Calculation record: mean nearest-neighbour distance and bulk modulus of crystals that contain bismuth

The following table holds the mean nearest-neighbour distance and bulk modulus of 10 crystals that contain bismuth. The values come from calculations in UPET with PET-OMAD-S. The column of mean atomic mass is derived from the formula alone.

| crystal | mean atomic mass (u) | mean nearest-neighbour distance (Å) | bulk modulus (GPa) |
|---|---|---|---|
| La2Bi (I4/mmm) | 162.3 | 3.3301 | 45.78 |
| BiSb (rock salt) | 165.4 | 3.1495 | 49.13 |
| BiSb3Te4Se2 (Cm) | 124.3 | 2.9530 | 30.88 |
| Hg2BiSbAs2 (Pm) | 147.0 | 2.8234 | 24.24 |
| RhBi (NiAs type) | 155.9 | 2.7571 | 126.14 |
| Nb6BiSb (Pm-3) | 111.0 | 2.6896 | 163.14 |
| Ga2In2Bi2SbAs (R3m) | 123.0 | 2.6895 | 42.22 |
| TaNb3Bi2As2 (Cm) | 128.4 | 2.6542 | 136.05 |
| ScAl2BiN4 (R-3m) | 45.5 | 2.1590 | 203.10 |
| TaAl2BiO8 (P2) | 47.7 | 1.9107 | 184.56 |

Across the table, the bulk modulus mostly decreases as the mean nearest-neighbour distance increases. La2Bi and Hg2BiSbAs2 depart from this tendency. The mean nearest-neighbour distance of La2Bi is larger (3.3301 Å against 2.8234 Å), but its bulk modulus is higher (45.78 GPa against 24.24 GPa). The comparison of BiSb with Ga2In2Bi2SbAs gives a further exception. Although the mean nearest-neighbour distance of BiSb is larger (3.1495 Å against 2.6895 Å), its bulk modulus is higher than that of Ga2In2Bi2SbAs (49.13 GPa against 42.22 GPa).